**How crystals that contain fluorine compare in minimum direct gaps**

For 18 crystals that contain fluorine, the minimum direct gaps were calculated with PBEsol in GPAW 26.7.0, and the table gathers the results. All geometries had first been relaxed with PBE, a different method from the one used here. Mean atomic masses are fixed by the formula alone and are not outputs of the calculations.

| crystal | minimum direct gap (eV) | mean atomic mass (u) |
|---|---|---|
| NaBF4 (Cmcm) | 7.995 | 18 |
| Na5LiF6 (P-3m1) | 6.080 | 20 |
| CaHF (half-Heusler) | 4.928 | 20 |
| CaLiF3 (Cmcm) | 6.511 | 21 |
| AlF3 (R-3c) | 7.460 | 21 |
| CaAlF5 (C2/c) | 7.032 | 23 |
| LiZnF3 (Cmcm) | 4.344 | 26 |
| MgZnF4 (Cmmm) | 4.700 | 28 |
| PdPtF8 (C2) | 0.737 | 45 |
| YTaN2F2 (P-4m2) | 2.047 | 56 |
| LuF3 (P-3m1) | 6.658 | 58 |
| BaCdCl2F2 (R-3m) | 2.946 | 60 |
| Cs2NaBiF6 (Fm-3m) | 5.020 | 61 |
| MgPb2F6 (P-3m1) | 4.646 | 61 |
| CsLaNF (R3m) | 1.477 | 76 |
| Cd3Br4F2 (I4/mmm) | 1.547 | 77 |
| CsHgF3 (cubic perovskite) | 2.433 | 78 |
| PbIF (P4/nmm) | 2.284 | 118 |

At the top stands NaBF4, whose minimum direct gap of 7.995 eV is the largest in the table. At the other end lies PdPtF8, at 0.737 eV. As a rule, though not without exceptions, the mean atomic mass is lower where the minimum direct gap is larger. One pair that goes against it is CsHgF3 and PdPtF8. Although CsHgF3 has the larger minimum direct gap, 2.433 eV compared with 0.737 eV, its mean atomic mass of 78 u is higher than the 45 u of PdPtF8. Splitting the table helps: the 3 entries that contain sodium average 6.365 eV in minimum direct gap, the remaining ones 3.983 eV. With minimum direct gaps of 4.928 eV and 5.020 eV, CaHF and Cs2NaBiF6 are almost level in minimum direct gap, but not in mean atomic mass, where they reach 20 u and 61 u.

These results say nothing about whether each crystal can be made. Some of them have so far existed only on paper.